Here we collect the maximum gap near the Fermi level and maximum atomic spin moment of 17 point defects in crystals that contain nitrogen. Every value was calculated with PBE, using VASP 6.6.1. For the geometry, we relied on structures that had already been relaxed with PBEsol.

```
crystal    crystal structure                                                             defect  max. gap near the Fermi level (eV)  max. spin moment of an atom (μB)
Ca2IN                   R-3m                                        I vacancy, cell of 27 atoms                                1.52                              0.02
Ca2HN                  P-3m1                                        H vacancy, cell of 35 atoms                                0.35                              0.04
Si3Ge3N8                  R3                         N vacancy (next to 3 Si), cell of 27 atoms                                1.65                              0.10
BN                         –                                 N vacancy, sheet, cell of 31 atoms                                2.92                              0.10
Mg2SiGeN4                 Pc                                         Ga-doped, cell of 32 atoms                                3.23                              0.12
GaAlN2                    Cm                                         Cd-doped, cell of 36 atoms                                2.35                              0.13
Sc3InN4               P4/mmm                         Sc vacancy (site 2 of 2), cell of 31 atoms                                0.78                              0.14
Al2InN3                 P3m1                          N vacancy (site 3 of 6), cell of 35 atoms                                0.64                              0.15
Ge2N2O                Cmc2_1                                        N vacancy, cell of 29 atoms                                1.28                              0.17
ScAlN2                P4/mmm                                   N interstitial, cell of 33 atoms                                0.33                              0.18
SiGeN2O                 P2_1                                                            16.7% B                                3.52                              0.25
AlN                 wurtzite                                                            6.25% C                                3.46                              0.28
Sr2NCl                  R-3m  C-doped, +1% biaxial strain in the (0001) plane, cell of 28 atoms                                0.84                              0.31
Ge3Sn3N8                 P-6                                          C-doped, cell of 28 atoms                                0.25                              0.35
SiGeSnN4                  Pm                                                            6.25% C                                0.85                              0.37
Ta3Al3N8                  Pm                         Al vacancy (site 3 of 3), cell of 41 atoms                                0.96                              0.48
MgGa2GeN4                I-4                                       Ge vacancy, cell of 39 atoms                                1.19                              0.54
```

In this table, the maximum atomic spin moment and the maximum gap near the Fermi level show no clear relation to each other. No crystal here goes above the maximum atomic spin moment of the Ge vacancy in MgGa2GeN4, which is 0.54 μB, or below that of the I vacancy in Ca2IN, which is 0.02 μB.